**Mean nearest-neighbour distance, formation energy and band gap of crystals of space group Pmm2**

This table gives calculated values of the mean nearest-neighbour distance, formation energy and band gap for 15 crystals of space group Pmm2. The calculations used r2SCAN+rVV10 as implemented in the unnamed plane-wave code.

```
crystal      mean nearest-neighbour distance (Å)  formation energy (eV/atom)  band gap (eV)
CuSn3O4                                     2.05                     -1.1846           0.00
HfTi2GeSe8                                  2.51                     -0.9382           0.00
Nb2WMoSe6S2                                 2.50                     -0.9153           0.00
Si7C9                                       1.69                      0.8047           0.00
TiTaMo2Te8                                  2.74                     -0.3996           0.00
MgSn5O6                                     2.13                     -1.5968           0.17
MgGeSn4O6                                   2.08                     -1.5422           0.29
MgGe4SnO6                                   1.96                     -1.4117           0.58
Sr2NbBiO6                                   2.09                     -2.5996           1.55
HfTiSn2O6                                   1.99                     -2.6062           1.76
NbSn2BiO6                                   2.05                     -1.7443           1.92
Sr2TaBiO6                                   2.09                     -2.6573           1.99
ZrTi2Pb3O9                                  2.02                     -2.6500           2.43
SrZr2PbO6                                   2.15                     -3.1861           3.88
BaZr2PbO6                                   2.19                     -3.2095           3.92
```

The band gap does not follow the mean nearest-neighbour distance in any clear way for these crystals.